**Calculated transverse speed of sound, longitudinal speed of sound and mean nearest-neighbour distance of crystals that contain strontium**

Listed here are 13 crystals that contain strontium with their transverse speed of sound, longitudinal speed of sound and mean nearest-neighbour distance, all calculated at the PBE level using the unnamed plane-wave code.

```json
[
  {"crystal": "BaSrTi2O6 (Fm-3m)", "transverse speed of sound (km/s)": 4.431, "longitudinal speed of sound (km/s)": 7.5, "mean nearest-neighbour distance (Å)": 2.15},
  {"crystal": "SrHfAl2O6 (P4/mmm)", "transverse speed of sound (km/s)": 4.396, "longitudinal speed of sound (km/s)": 7.4, "mean nearest-neighbour distance (Å)": 1.99},
  {"crystal": "SrZrO3 (cubic perovskite)", "transverse speed of sound (km/s)": 4.152, "longitudinal speed of sound (km/s)": 7.2, "mean nearest-neighbour distance (Å)": 2.26},
  {"crystal": "BaSrZrTiO6 (F-43m)", "transverse speed of sound (km/s)": 4.013, "longitudinal speed of sound (km/s)": 7.1, "mean nearest-neighbour distance (Å)": 2.18},
  {"crystal": "BaSrHfTiO6 (F-43m)", "transverse speed of sound (km/s)": 3.813, "longitudinal speed of sound (km/s)": 6.6, "mean nearest-neighbour distance (Å)": 2.18},
  {"crystal": "SrCaSn2O6 (Pmm2)", "transverse speed of sound (km/s)": 3.410, "longitudinal speed of sound (km/s)": 6.2, "mean nearest-neighbour distance (Å)": 2.16},
  {"crystal": "Sr4Hf3O10 (I4/mmm)", "transverse speed of sound (km/s)": 3.460, "longitudinal speed of sound (km/s)": 6.0, "mean nearest-neighbour distance (Å)": 2.21},
  {"crystal": "BaSrHf2O6 (Cmmm)", "transverse speed of sound (km/s)": 3.497, "longitudinal speed of sound (km/s)": 6.0, "mean nearest-neighbour distance (Å)": 2.23},
  {"crystal": "Sr2HfRuO6 (C2/m)", "transverse speed of sound (km/s)": 2.997, "longitudinal speed of sound (km/s)": 6.0, "mean nearest-neighbour distance (Å)": 2.12},
  {"crystal": "Sr3Mg3N4 (P2/m)", "transverse speed of sound (km/s)": 3.039, "longitudinal speed of sound (km/s)": 5.6, "mean nearest-neighbour distance (Å)": 2.21},
  {"crystal": "SrAl2GaSi (P-3m1)", "transverse speed of sound (km/s)": 2.755, "longitudinal speed of sound (km/s)": 5.0, "mean nearest-neighbour distance (Å)": 2.70},
  {"crystal": "Ba3SrSi8 (R32)", "transverse speed of sound (km/s)": 2.911, "longitudinal speed of sound (km/s)": 5.0, "mean nearest-neighbour distance (Å)": 2.74},
  {"crystal": "SrCa5 (C2/m)", "transverse speed of sound (km/s)": 2.038, "longitudinal speed of sound (km/s)": 3.8, "mean nearest-neighbour distance (Å)": 3.94}
]
```

SrCa5 has the largest mean nearest-neighbour distance in the table (3.94 Å), and SrHfAl2O6 the smallest mean nearest-neighbour distance (1.99 Å). In most cases a crystal with a larger mean nearest-neighbour distance has a lower longitudinal speed of sound. Compare SrZrO3 and Sr2HfRuO6: 2.26 Å against 2.12 Å for the mean nearest-neighbour distance, but 7.2 km/s against 6.0 km/s for the longitudinal speed of sound, so the longitudinal speed of sound of SrZrO3 is higher despite its larger mean nearest-neighbour distance. BaSrZrTiO6 and Sr3Mg3N4 are close in mean nearest-neighbour distance, 2.18 Å against 2.21 Å, but not in longitudinal speed of sound, 7.1 km/s against 5.6 km/s.